Using PBEsol in VASP, we calculated the distance to the site's neighbours, substitution energy and density of states near the Fermi level of 10 point defects in crystals that contain rhenium, and the results are listed below.

| crystal | crystal structure | defect | mean distance to neighbours (Å) | substitution energy (eV) | DOS within 0.4 eV of the Fermi level (states/eV per atom) |
|---|---|---|---|---|---|
| ReB2 | P6_3/mmc | S-doped, cell of 24 atoms | 2.0160 | 2.91 | 0.16 |
| RuReB4 | P-6m2 | Mn-doped, cell of 24 atoms | 2.1566 | -0.22 | 0.21 |
| Re3MoTe4S4 | R3m | Br-doped, cell of 24 atoms | 2.5053 | 1.58 | 0.22 |
| Re2C | P6_3/mmc | S-doped, cell of 24 atoms | 2.2628 | 1.17 | 0.28 |
| Ti2ReB2 | P4/mbm | W-doped, cell of 30 atoms | 2.5921 | 0.91 | 0.31 |
| Re2MoO9 | Cmmm | P-doped, cell of 24 atoms | 2.1414 | 6.96 | 0.39 |
| ReMoTe2S2 | Imm2 | In-doped, cell of 24 atoms | 2.6318 | 1.51 | 0.39 |
| Be4GaRe | F-43m | Li-doped, cell of 48 atoms | 2.5910 | 0.66 | 0.47 |
| Re3N | Amm2 | W-doped, +3% biaxial strain in the (11-20) plane, cell of 32 atoms | 2.8013 | 0.14 | 0.48 |
| MgTaZnRe | F-43m | Cr-doped, cell of 32 atoms | 2.7136 | 1.11 | 0.62 |

- On the whole, distance to the site's neighbours and density of states near the Fermi level go together here: where the distance to the site's neighbours is larger, the density of states near the Fermi level is usually higher too.
- Exceptions exist. For Br-doped Re3MoTe4S4, the distance to the site's neighbours is 2.5053 Å and the density of states near the Fermi level 0.22 states/eV per atom, for P-doped Re2MoO9 they are 2.1414 Å and 0.39 states/eV per atom, so the distance to the site's neighbours of Br-doped Re3MoTe4S4 is larger while its density of states near the Fermi level is lower.
- Of the crystals listed, 3 contain boron. Their mean density of states near the Fermi level is 0.23 states/eV per atom, while the others have a mean of 0.41 states/eV per atom.
- The highest density of states near the Fermi level in the table belongs to Cr-doped MgTaZnRe (0.62 states/eV per atom). The lowest density of states near the Fermi level belongs to S-doped ReB2 (0.16 states/eV per atom).

Every defect is neutral. The energies count atoms as exchanged with the pure elements.